For 12 films that contain silicon, the mean nearest-neighbour distance and surface energy below were calculated with MACE-MPA-0 using MACE.

| crystal | crystal structure | film | mean nearest-neighbour distance (Å) | surface energy (J/m²) |
|---|---|---|---|---|
| Si3Ge3PbC(010) | Cm | 7.7 Å | 2.19 | 0.6 |
| ZnSiN2(11-20) | P3m1 | 7.6 Å | 1.78 | 1.0 |
| CoSi2(111) | fluorite | 6.2 Å | 2.29 | 1.5 |
| NiPdSi2(010) | Pmn2_1 | 10.7 Å | 2.35 | 1.5 |
| Ni2SiGe(100) | Pmn2_1 | 6.8 Å | 2.30 | 1.6 |
| TaSiC2(11-20) | R3m | 6.4 Å | 1.88 | 1.7 |
| W3Si4Ge2(100) | C2/m | 17.8 Å | 2.55 | 1.9 |
| CoNiSiGe(010) | Pmc2_1 | 17.4 Å | 2.30 | 2.1 |
| ZrPtSi(010) | Pnma | 3.9 Å | 2.60 | 2.1 |
| HfPtSi2(010) | Pmc2_1 | 13.6 Å | 2.54 | 2.3 |
| HfMoSi(010) | Pnma | 5.2 Å | 2.59 | 2.6 |
| W2MoSi6(001) | C2/m | 17.9 Å | 2.55 | 2.6 |

The largest mean nearest-neighbour distance belongs to ZrPtSi(010) (2.60 Å), the smallest mean nearest-neighbour distance to ZnSiN2(11-20) (1.78 Å). Crystals with a larger mean nearest-neighbour distance mostly have a higher surface energy. NiPdSi2(010) is an exception: its mean nearest-neighbour distance is larger than that of TaSiC2(11-20) (2.35 Å against 1.88 Å), yet its surface energy is lower (1.5 J/m² against 1.7 J/m²).